### Distance to the site's neighbours and substitution energy of bismuth-doped crystals that contain tin, calculated values

For 16 bismuth-doped crystals that contain tin, we calculated the distance to the site's neighbours and substitution energy with PET-OMat-S, using UPET. The results are given below.

| crystal | crystal structure | defect | mean distance to neighbours (Å) | substitution energy (eV) |
|---|---|---|---|---|
| SiGe3Sn2N8 | Pm | Bi-doped, cell of 28 atoms | 2.16 | 3.067 |
| MgZnSnO4 | Imma | Bi-doped, cell of 28 atoms | 2.26 | 2.726 |
| MgZnSn2O6 | R3 | Bi-doped, cell of 40 atoms | 2.25 | 2.640 |
| SiGe2Sn3N8 | Pm | Bi-doped, cell of 42 atoms | 2.22 | 2.607 |
| TiSnPb2O6 | P4mm | Bi-doped, cell of 40 atoms | 2.26 | 1.991 |
| SnGeSiC | P3m1 | Bi-doped, cell of 36 atoms | 2.47 | 1.400 |
| GeSnSb4Te8 | – | Bi-doped, sheet, cell of 28 atoms | 3.12 | 1.095 |
| SiSn3S8 | – | Bi-doped, sheet, cell of 24 atoms | 2.78 | 0.984 |
| Ge2SnTe2Se | Cm | Bi-doped, cell of 24 atoms | 3.09 | 0.961 |
| Si4Ge5Sn | Cm | Bi-doped, cell of 30 atoms | 2.75 | 0.936 |
| Ge3Sn | R3m | Bi-doped, cell of 28 atoms | 2.86 | 0.708 |
| SiGe2Sn | P3m1 | Bi-doped, cell of 32 atoms | 2.75 | 0.686 |
| Au5Sn | R32 | Bi-doped, cell of 24 atoms | 3.07 | 0.504 |
| MgAu2Sn2Pb | R3m | Bi-doped, cell of 24 atoms | 3.29 | 0.147 |
| La3SnO3 | C2/m | Bi-doped, cell of 28 atoms | 3.87 | −0.542 |
| Na3Sn | I4/mmm | Bi-doped, cell of 32 atoms | 3.43 | −0.627 |

Crystals with a larger distance to the site's neighbours tend to have a lower substitution energy. Bi-doped GeSnSb4Te8 departs from this trend. Its distance to the site's neighbours is larger than that of Bi-doped SiGe2Sn (3.12 Å against 2.75 Å), yet its substitution energy is higher (1.095 eV against 0.686 eV). Of the crystals in the table, Bi-doped SiGe3Sn2N8 has the highest substitution energy (3.067 eV) and Bi-doped Na3Sn the lowest substitution energy (−0.627 eV). The defects carry no charge, and their energies assume exchange of atoms with the pure elements.